### Distance to the site's neighbours and change in volume per atom in point defects in crystals that contain sulfur

None of the numbers in this table were measured. They are the distance to the site's neighbours and change in volume per atom of 7 point defects in crystals that contain sulfur, computed with rVV10 in the unnamed code.

| crystal | crystal structure | defect | mean distance to neighbours (Å) | change in volume (%) |
|---|---|---|---|---|
| Sb2AsS2 | C2/m | Pb-doped, cell of 30 atoms | 2.949 | 1.9 |
| GeSnS3 | P2_1/c | Se-doped, cell of 40 atoms | 2.438 | 0.4 |
| HfS2 | CdI2 type | 12.5% Ge | 2.830 | -1.9 |
| Bi2Te2S | R-3m | As-doped, cell of 35 atoms | 2.859 | -1.6 |
| MoS2 | P6_3/mmc | Gd-doped, cell of 24 atoms | 2.630 | 4.4 |
| SnS2 | P6_3mc | 25% Hf | 2.580 | -0.6 |
| TiMoSe2S2 | P3m1 | Br-doped, cell of 24 atoms | 2.683 | 1.6 |

No crystal here exceeds Gd-doped MoS2 in change in volume per atom, which reaches 4.4 %, and none falls below HfS2 with 12.5% Ge, at -1.9 %. The change in volume per atom does not appear to follow the distance to the site's neighbours in any clear way for this set of crystals.